The table below gives the Young's modulus, minimum optical phonon frequency and bulk modulus of 12 crystals that contain molybdenum, all calculated with MACE-MPA-0 in MACE 0.3.16.

```
crystal      structure  Young's modulus (GPa)  min. optical phonon at Γ (cm⁻¹)  bulk modulus (GPa)
Sr2TiMoS6         I4/m                     72                             -167                72.0
Hf3MoN2           Amm2                    179                               41               226.5
AgPt2IrMo4        Pmm2                    282                               59               270.0
NbMoN2            Pmma                    421                               67               377.2
Fe3MoGe4            R3                    160                               90               110.8
TaMo3N4          P-6m2                    471                               93               391.6
TiCo3Ru3Mo        P4mm                    262                              112               228.3
AgMo3       Cu3Au type                    142                              117               240.6
W2MoSi6           C222                    466                              127               303.0
MnMoSi2           P2_1                    239                              132               158.6
ZrVMoSi6            P2                    300                              147               181.1
V6Mo               R-3                    106                              158               193.0
```

The Young's modulus ranges from 72 GPa for Sr2TiMoS6 up to 471 GPa for TaMo3N4. There is a general tendency for the bulk modulus to be higher where the Young's modulus is higher. The trend breaks down for ZrVMoSi6 and AgMo3. Although ZrVMoSi6 has the higher Young's modulus of the two (300 GPa and 142 GPa), its bulk modulus is lower than that of AgMo3 (181.1 GPa and 240.6 GPa). The 3 crystals that contain nitrogen have a mean Young's modulus of 357 GPa, compared with 225 GPa for the rest. In the table, a negative phonon frequency stands for an imaginary one, which means the structure isn't stable in this form.